The table lists the change in volume per atom, density of states near the Fermi level and distance to the site's neighbours of 9 point defects in crystals that contain aluminium, calculated with MS2 in VASP 6.6.1.

| crystal | crystal structure | defect | change in volume (%) | DOS within 0.4 eV of the Fermi level (states/eV per atom) | mean distance to neighbours (Å) |
|---|---|---|---|---|---|
| AlCuPt2 | P4/mmm | 25% Sn | 3.21 | 0.22 | 2.744 |
| SrAl2Si2 | P-3m1 | Cd-doped, cell of 30 atoms | 0.92 | 0.14 | 2.658 |
| BaAl9Fe2 | P6/mmm | 25% Cu | 0.69 | 0.28 | 2.521 |
| Al4Ni3Cu | R-3m | 25% Ga | 0.13 | 0.33 | 2.654 |
| Al3Ir | P6_3/mmc | 16.7% Ga | 0.00 | 0.25 | 2.754 |
| Ti2Al3Ru | I-4m2 | 8.33% Ge | −0.16 | 0.50 | 2.871 |
| ZrAlNi | P-62m | 16.7% Ga | −0.45 | 0.54 | 2.815 |
| ZrHf3Al2N2 | P3m1 | 25% Ga | −0.56 | 0.33 | 3.023 |
| ZrAlCu | Imma | 25% Hf | −0.79 | 0.91 | 3.031 |

The largest change in volume per atom in the table belongs to AlCuPt2 with 25% Sn (3.21 %), the smallest change in volume per atom to ZrAlCu with 25% Hf (−0.79 %). The density of states near the Fermi level is usually lower where the change in volume per atom is larger.

Compared with ZrHf3Al2N2 with 25% Ga, Ti2Al3Ru with 8.33% Ge has a larger change in volume per atom (−0.16 % versus −0.56 %) and yet a higher density of states near the Fermi level (0.50 states/eV per atom versus 0.33 states/eV per atom). For the 3 crystals that contain zirconium, the mean change in volume per atom comes to −0.60 %. The other crystals average 0.80 %.